The table below lists the Young's modulus and Poisson's ratio of 13 crystals that contain nitrogen. All values were calculated with PBE in VASP.

```
crystal	structure	Young's modulus (GPa)	Poisson's ratio
GaCd3N	Pm-3m	33.85	0.41
Ni2CN	P4/mmm	172.50	0.39
WMoSiN	Pmm2	256.53	0.33
Al3AsN2	P3m1	124.37	0.32
Al3AsPN	P3m1	97.87	0.32
In2PN	P-4m2	93.40	0.31
HfNbN2	P4/mmm	373.85	0.28
ZnGeN2	R3m	190.32	0.28
Hf4CN	Cmmm	258.09	0.27
ZrTiN2	P4/mmm	405.65	0.24
HfCrN2	P4/mmm	390.20	0.23
Ge3N4	Fd-3m	379.72	0.20
LuY3N4	Pm-3m	301.10	0.19
```

As a rule, crystals with a higher Young's modulus have a lower Poisson's ratio, though the tendency is not strict. Compare Ni2CN with In2PN: the Young's modulus of Ni2CN is higher (172.50 GPa against 93.40 GPa), while its Poisson's ratio is higher (0.39 against 0.31). This runs against the tendency. The Poisson's ratio ranges from 0.19 for LuY3N4 to 0.41 for GaCd3N.